# Summary of distance to the site's neighbours, density of states near the Fermi level and change in volume per atom across point defects in crystals that contain selenium

The table below gives the distance to the site's neighbours, density of states near the Fermi level and change in volume per atom of 11 point defects in crystals that contain selenium, all calculated with LDA in CP2K.

```
crystal	crystal structure	defect	mean distance to neighbours (Å)	DOS within 0.4 eV of the Fermi level (states/eV per atom)	change in volume (%)
ZrTiSe4	P2/m	25% Bi, −1.5% biaxial strain in the (100) plane	2.96	0.532	7.2
Bi2Se	P-3m1	Cl-doped, cell of 36 atoms	3.19	0.502	1.0
MoTeSe	Pm	25% Sb	2.97	0.470	2.1
Sn2Te2SeS	P3m1	12.5% Bi	2.81	0.428	0.7
GaIn2Te2Se	P3m1	12.5% Pb	3.09	0.408	1.2
ZrSe3	P2_1/m	25% La	2.98	0.377	6.5
Mo2Te3Se	Pm	8.33% Bi	2.82	0.373	-0.2
GeSb2Te2Se2	R-3m	As-doped, cell of 28 atoms	2.87	0.326	-0.3
TiSe2	CdI2 type	12.5% P	2.41	0.314	-2.7
GeSeS	P-3m1	7.14% In	2.66	0.235	1.0
MoSnSe2S2	P3m1	Sb-doped, cell of 24 atoms	2.80	0.213	3.6
```

The density of states near the Fermi level ranges from 0.213 states/eV per atom for Sb-doped MoSnSe2S2 up to 0.532 states/eV per atom for ZrTiSe4 with 25% Bi. If you compare two crystals, the one with the larger distance to the site's neighbours usually has the higher density of states near the Fermi level as well. There are exceptions, such as GaIn2Te2Se with 12.5% Pb compared with ZrTiSe4 with 25% Bi. The distance to the site's neighbours is larger for GaIn2Te2Se with 12.5% Pb, at 3.09 Å rather than 2.96 Å, and yet the density of states near the Fermi level is lower, at 0.408 states/eV per atom rather than 0.532 states/eV per atom.